**The density and minimum direct gap of crystals that contain lanthanum compared**

The table below lists the density and minimum direct gap of 8 crystals that contain lanthanum, all calculated with PW91 in SIESTA.

```
crystal    structure  density (g/cm³)  minimum direct gap (eV)
BaLa2TiO6        R32              5.1                    2.328
NaLaTi2O6     P4/mmm              4.9                    2.181
KLaHf2O6      P4/mmm              7.4                    3.637
LaTaPb2O6        R-3              8.7                    2.749
LaLuO3          R-3c              7.9                    3.836
Ba2LaTaO6       C2/m              6.9                    3.625
LiLaTi2O6     P4/mmm              4.7                    2.224
La2S3          P-3m1              4.6                    2.163
```

The minimum direct gap is largest for LaLuO3, at 3.836 eV, and smallest for La2S3, at 2.163 eV. Broadly speaking, the crystals with a larger minimum direct gap are also those with a higher density, though the link is a tendency rather than a rule.

A case that runs against it is KLaHf2O6, whose minimum direct gap of 3.637 eV exceeds the 2.749 eV of LaTaPb2O6, while its density of 7.4 g/cm³ is lower than the value for LaTaPb2O6, 8.7 g/cm³. The 3 crystals that contain titanium have a mean minimum direct gap of 2.244 eV, while the others average 3.202 eV.